### Calculated lattice parameter b, mean nearest-neighbour distance and lattice parameter c of crystals of space group Ibam

Each row of the table is one of 9 crystals of space group Ibam. The columns give the lattice parameter b, mean nearest-neighbour distance and lattice parameter c from PET-OMat-S+D3(BJ) calculations. UPET 0.3.1 was used for all of them.

\begin{tabular}{lrrr}
\hline
crystal & b (Å) & mean nearest-neighbour distance (Å) & c (Å) \\
\hline
SiSe2 & 9.52 & 2.30 & 5.82 \\
BeCl2 & 9.78 & 2.03 & 5.18 \\
SiS2 & 9.86 & 2.14 & 5.51 \\
BeBr2 & 10.40 & 2.19 & 5.50 \\
Na2CdSe2 & 11.29 & 2.75 & 6.29 \\
Na2MgSe2 & 11.29 & 2.67 & 6.21 \\
Na2ZnSe2 & 11.57 & 2.64 & 6.03 \\
Na3AlP2 & 13.18 & 2.61 & 5.95 \\
Cs2MnS2 & 13.82 & 2.86 & 6.43 \\
\hline
\end{tabular}

Of all crystals in the table, Cs2MnS2 has the largest lattice parameter b, at 13.82 Å. The smallest lattice parameter b belongs to SiSe2, at 9.52 Å. Crystals with a larger mean nearest-neighbour distance mostly have a larger lattice parameter b as well. This is a tendency, not a strict rule. One exception is Na2CdSe2 against Na3AlP2. Na2CdSe2 has the larger mean nearest-neighbour distance (2.75 Å against 2.61 Å). Yet its lattice parameter b is smaller: 11.29 Å against 13.18 Å.